**Crystals of three elements: Young's modulus, elastic constant C11 and Poisson's ratio**

The table below lists Young's modulus, elastic constant C11 and Poisson's ratio for 9 crystals of three elements, all calculated with rSCAN in GPAW 26.7.0.

```
crystal     structure  Young's modulus (GPa)  C11 (GPa)  Poisson's ratio
Al4AsP3         I-42m                    126     132.98             0.26
TiNiGe   half-Heusler                    238     270.72             0.26
CsLiSe         P4/nmm                     31      39.05             0.24
NaLiS    half-Heusler                     39      67.66             0.31
LiZnAs   half-Heusler                    112     115.12             0.19
LiZnP    half-Heusler                    136     140.05             0.18
TiPdGe   half-Heusler                    149     192.75             0.33
Sr3PbO          Pm-3m                     86      85.03             0.19
TiNiSn   half-Heusler                    195     247.92             0.26
```

Of all entries, TiPdGe shows the highest Poisson's ratio, 0.33, and LiZnP the lowest, 0.18. In this table, elastic constant C11 and Poisson's ratio don't appear to be related in any clear way. Mean Poisson's ratio: 0.28 for the 3 crystals that contain titanium, 0.23 for all the others.